# Crystals that contain sulfur: formation energy, band gap and density

The following table gives the formation energy, band gap and density of 16 crystals that contain sulfur. The values are results of PBE+rVV10L calculations carried out in VASP. Mean atomic masses were obtained from the formulae rather than computed.

```
crystal     structure  mean atomic mass (u)  formation energy (eV/atom)  band gap (eV)  density (g/cm³)
ReSeS           P-3m1                  99.1                     −0.2254          0.000            8.765
ZrWS4           P-6m2                  67.2                     −1.0727          0.000            5.490
Bi2SbS3          P3m1                 106.0                     −0.3109          0.000            6.526
TiSnS4           Imma                  49.1                     −0.8523          0.000            3.747
ReWS4           P-6m2                  83.0                     −0.6013          0.000            7.622
Zn6Te3SeS2       P31m                  76.5                     −0.5380          0.287            5.109
Sn2SeS         P2_1/m                  87.1                     −0.5098          0.557            5.622
MoSeS           P-3m1                  69.0                     −0.8133          0.741            5.884
PtSnS4           P3m1                  73.7                     −0.4439          0.850            5.647
WSeS            P-3m1                  98.3                     −0.7090          0.898            8.338
Pb6Te3SeS2       P31m                 147.4                     −0.3154          0.982            6.293
WMoS4           P-6m2                  68.0                     −0.9315          0.989            6.169
W2SeS3           P3m1                  90.5                     −0.7984          1.007            7.944
Li2TiCu2S4      I-42m                  35.2                     −0.9528          1.436            3.239
Li2TiCu2S4         Cm                  35.2                     −1.0019          1.503            3.168
Li4TiS4         I-42m                  22.7                     −1.3655          2.375            1.859
```

Sorting the table by mean atomic mass shows the formation energy increasing for the most part. An exception is WSeS: its mean atomic mass is higher than that of PtSnS4 (98.3 u against 73.7 u), yet its formation energy is lower (−0.7090 eV/atom against −0.4439 eV/atom). The same holds for W2SeS3 relative to Zn6Te3SeS2. Its mean atomic mass is higher (90.5 u against 76.5 u), while its formation energy is lower (−0.7984 eV/atom against −0.5380 eV/atom). The 3 crystals that contain lithium have a mean formation energy of −1.1067 eV/atom, the remainder one of −0.6248 eV/atom.